Each row is one of 6 crystals that contain barium, with its elastic constant C44, bulk modulus, elastic constant C11 and maximum zone-centre phonon frequency without LO shift as calculated with SevenNet-0 in SevenNet 0.13.0.

| crystal | structure | C44 (GPa) | bulk modulus (GPa) | C11 (GPa) | max. phonon at Γ, no LO shift (cm⁻¹) |
|---|---|---|---|---|---|
| K2Ba3Sr3 | R3m | 5 | 16.38 | 29 | 97.90 |
| Ba2AuPtAs2 | P-6m2 | 18 | 57.02 | 100 | 140.46 |
| Ba2TaSbO6 | P4/mmm | 39 | 115.28 | 246 | 563.59 |
| Ba4ZrSn3O12 | Im-3m | 82 | 142.18 | 256 | 725.59 |
| Ba3HfTi2O9 | P-3m1 | 94 | 160.72 | 295 | 740.88 |
| BaSr2Nb3O9 | P4/mmm | 52 | 170.29 | 309 | 596.59 |

If we rank them by maximum zone-centre phonon frequency without LO shift, that is exactly their ranking by elastic constant C44 as well.